Computed gap between filled and empty levels and defect formation energy of selected fluorine interstitials in crystals that contain germanium

Listed here are 14 fluorine interstitials in crystals that contain germanium with their gap between filled and empty levels and defect formation energy. I obtained every value from PBEsol calculations run in GPAW.

```
crystal     crystal structure                            defect  gap between filled and empty levels (eV)  defect formation energy (eV)
K2GeF6                  P-3m1  F interstitial, cell of 28 atoms                                       1.5                           1.1
SiGeO4                   Cmmm  F interstitial, cell of 25 atoms                                       1.2                           3.8
GeSnO4                   Cmmm  F interstitial, cell of 25 atoms                                       1.1                           1.5
GeSn3O8                  Pmmm  F interstitial, cell of 25 atoms                                       0.9                           1.1
GeO2                   P3_221  F interstitial, cell of 28 atoms                                       0.8                           0.4
Hf2SiGeO8                 I-4  F interstitial, cell of 25 atoms                                       0.4                           1.8
Mg2SiGeO6                  Cm  F interstitial, cell of 31 atoms                                       0.2                           0.6
ZrHfTiGeO8                I-4  F interstitial, cell of 25 atoms                                       0.1                           1.2
Ge                   P6_3/mmc  F interstitial, cell of 49 atoms                                       0.0                          -2.3
Ge2BiSbTe5                 Cm  F interstitial, cell of 37 atoms                                       0.0                          -1.4
Si2Ge                   P-3m1  F interstitial, cell of 25 atoms                                       0.0                          -1.6
ZrHf2GeO8               I-42m  F interstitial, cell of 25 atoms                                       0.0                           0.9
Si3Ge                     R3m  F interstitial, cell of 29 atoms                                       0.0                          -1.6
SiGe              zinc blende  F interstitial, cell of 33 atoms                                       0.0                          -1.4
```

Where the defect formation energy is higher, the gap between filled and empty levels tends to be larger too. The tendency does not hold for the F interstitial in Hf2SiGeO8 and the F interstitial in K2GeF6. Although the F interstitial in Hf2SiGeO8 has the higher defect formation energy, 1.8 eV compared with 1.1 eV, its gap between filled and empty levels of 0.4 eV is smaller than the 1.5 eV of the F interstitial in K2GeF6. I see the same kind of exception when comparing the F interstitial in ZrHfTiGeO8 with the F interstitial in GeO2. The defect formation energy of the F interstitial in ZrHfTiGeO8 is higher, 1.2 eV against 0.4 eV, yet the gap between filled and empty levels of the F interstitial in ZrHfTiGeO8 is smaller, 0.1 eV against 0.8 eV for the F interstitial in GeO2. The defect energies are for neutral defects, with atoms exchanged with the pure elements.